## A table of density of states near the Fermi level, work function and surface energy for films with (11-20) faces

The table lists the density of states near the Fermi level, work function and surface energy of 7 films with (11-20) faces, all calculated with PBE in VASP.

```
crystal,crystal structure,film,DOS within 0.2 eV of the Fermi level (states/eV per atom),work function (eV),surface energy (J/m²)
VNiF(11-20),R3m,3.9 Å,1.3,4.1,1.262
CrN(11-20),WC type,6.7 Å,1.0,4.5,2.561
Cu2TeSe(11-20),P-6m2,10.1 Å,0.6,5.0,0.212
TiNbN2(11-20),P3m1,9.6 Å,0.5,3.5,1.243
Zr4CN3(11-20),R-3m,4.9 Å,0.5,3.1,2.858
HfNb2VC4(11-20),R3m,7.9 Å,0.4,3.7,3.035
GaSe(11-20),NiAs type,13.4 Å,0.2,4.8,0.265
```

Crystals with a higher surface energy tend to have a smaller work function. CrN(11-20) and TiNbN2(11-20) provide a counterexample. The surface energy of CrN(11-20) is higher (2.561 J/m² against 1.243 J/m²), but the work function of CrN(11-20) is larger (4.5 eV against 3.5 eV). The work function ranges from 3.1 eV for Zr4CN3(11-20) up to 5.0 eV for Cu2TeSe(11-20). Among the crystals, 3 contain nitrogen. Their work function averages 3.7 eV, while that of the others averages 4.4 eV.